We consider 19 point defects in crystals that contain gallium. Their distance to the site's neighbours, change in volume per atom and substitution energy were calculated at the PET-OMat-S level with UPET 0.3.1 and are listed in the table.

\begin{tabular}{lrrrrr}
\hline
crystal & crystal structure & defect & mean distance to neighbours (Å) & change in volume (\%) & substitution energy (eV) \\
\hline
AlGaO3 & R3c & Hg-doped, cell of 40 atoms & 2.35 & 2.823 & 5.718 \\
YGa5Co & P4/mmm & Sr-doped, cell of 28 atoms & 3.05 & 1.868 & 1.570 \\
AlGa2In2P5 & I-4m2 & Ge-doped, cell of 50 atoms & 2.57 & 0.625 & 1.387 \\
GaP & I-4m2 & Sn-doped, +2.4\% biaxial strain in the (001) plane, cell of 32 atoms & 2.53 & 0.993 & 1.063 \\
GaCuSe2 & I-42d & Pb-doped, cell of 32 atoms & 2.89 & 5.024 & 1.289 \\
ZnGa2S4 & I-4 & Sb-doped, cell of 35 atoms & 2.68 & 3.046 & 2.760 \\
Ga4FeAgSe8 & C2 & As-doped, cell of 28 atoms & 2.54 & -0.388 & 1.112 \\
AlGa3P4 & P-4m2 & Sb-doped, cell of 32 atoms & 2.58 & 2.301 & 1.061 \\
Al3Ga2Sb5 & C2 & Cd-doped, cell of 30 atoms & 2.81 & 1.071 & 0.472 \\
GaCuTe2 & I-42d & Se-doped, cell of 32 atoms & 2.49 & -1.300 & -0.262 \\
GaPt5P & P4/mmm & Cd-doped, cell of 28 atoms & 2.87 & 1.096 & 0.679 \\
Ga3AlN4 & P-43m & Si-doped, cell of 32 atoms & 1.80 & -0.922 & 0.798 \\
AlGa5Sb6 & Cm & Si-doped, cell of 24 atoms & 2.67 & 0.098 & 1.029 \\
GaInTe2 & I4/mcm & Cd-doped, cell of 32 atoms & 2.87 & -0.214 & 0.270 \\
Al3GaO6 & R3 & Cd-doped, cell of 40 atoms & 2.26 & 2.902 & 3.829 \\
Ga3As2P & Cm & N-doped, cell of 36 atoms & 2.08 & -2.950 & 1.107 \\
Al6Ga & R-3m & Fe-doped, cell of 28 atoms & 2.78 & -2.494 & -0.211 \\
GaInAg2Te4 & I-4 & Ti-doped, cell of 40 atoms & 2.67 & 0.198 & -0.172 \\
Ga4BiSb3 & P-4m2 & Zn-doped, cell of 32 atoms & 2.69 & -0.504 & 0.153 \\
\hline
\end{tabular}

The largest change in volume per atom in the table belongs to Pb-doped GaCuSe2 (5.024 %), and the smallest to N-doped Ga3As2P (-2.950 %). A higher substitution energy is mostly accompanied by a larger change in volume per atom in this set, though not in every case. An example that departs from the trend is N-doped Ga3As2P. Its substitution energy of 1.107 eV lies above the -0.172 eV of Ti-doped GaInAg2Te4, yet its change in volume per atom is smaller: -2.950 % against 0.198 %. As-doped Ga4FeAgSe8 and Cd-doped Al3Ga2Sb5 also depart from the trend. Although As-doped Ga4FeAgSe8 has the higher substitution energy of the two, 1.112 eV compared with 0.472 eV, its change in volume per atom is smaller, -0.388 % against 1.071 %.

Defect energies are for neutral defects, with atoms exchanged with the pure elements.